In what follows, 8 crystals that contain carbon are compared by their band gap and effective hole mass, all calculated with r2SCAN in the unnamed code. The structures used here had been relaxed beforehand with PBE.

| crystal | structure | band gap (eV) | hole mass (mₑ) |
|---|---|---|---|
| Si2SnC3 | Cm | 1.212 | 0.44 |
| Si6SnC7 | R3m | 1.093 | 0.60 |
| SiC | P6_3mc | 2.140 | 0.59 |
| TiSiC2 | P3m1 | 1.367 | 0.66 |
| Si6GeC7 | R3m | 2.034 | 0.58 |
| SnC | R3m | 0.906 | 0.20 |
| HfSi6C7 | R3m | 1.232 | 0.79 |
| TiSiC2 | Cm | 1.210 | 0.89 |

At the top of the range in effective hole mass stands TiSiC2 (Cm) with 0.89 mₑ, while SnC, with 0.20 mₑ, sits at the bottom. Within this set, knowing the band gap gives no clear indication of the effective hole mass.